Let me start with what is in the table: 9 point defects in crystals that contain germanium and their distance to the site's neighbours, maximum gap near the Fermi level and change in volume per atom, each value from a CP2K calculation with optB88-vdW.

| crystal | crystal structure | defect | mean distance to neighbours (Å) | max. gap near the Fermi level (eV) | change in volume (%) |
|---|---|---|---|---|---|
| Mg2GeSnO6 | R3 | In-doped, cell of 40 atoms | 2.22 | 2.3 | 3.205 |
| HfTiGe2O8 | Pmm2 | 6.25% Cl | 2.51 | 1.3 | 3.154 |
| Si5Ge | C2/m | Sb-doped, cell of 24 atoms | 2.60 | 0.7 | 1.669 |
| Si7Ge3 | Imm2 | 16.7% As | 2.49 | 0.5 | −0.277 |
| GeSnO4 | Cmmm | Bi-doped, cell of 24 atoms | 2.19 | 0.5 | 7.138 |
| Si2Ge | Pm | Sb-doped, cell of 24 atoms | 2.62 | 0.5 | 2.728 |
| ScGe2SbTe5 | P3m1 | 5% Bi | 3.04 | 0.4 | 0.661 |
| SiGe2 | C2/m | B-doped, cell of 24 atoms | 2.16 | 0.3 | −4.135 |
| GeSb2Se4 | R3m | Cd-doped, cell of 28 atoms | 2.91 | 0.3 | −1.149 |

Broadly, crystals with a larger maximum gap near the Fermi level also have a larger change in volume per atom, though not every pair follows this. Take HfTiGe2O8 with 6.25% Cl and Bi-doped GeSnO4, though. The maximum gap near the Fermi level of HfTiGe2O8 with 6.25% Cl is larger, 1.3 eV to 0.5 eV, but its change in volume per atom, at 3.154 %, is smaller than the 7.138 % of Bi-doped GeSnO4. Here's one grouping: 3 crystals that contain oxygen, with a mean maximum gap near the Fermi level of 1.4 eV, and the others, with a mean of 0.5 eV.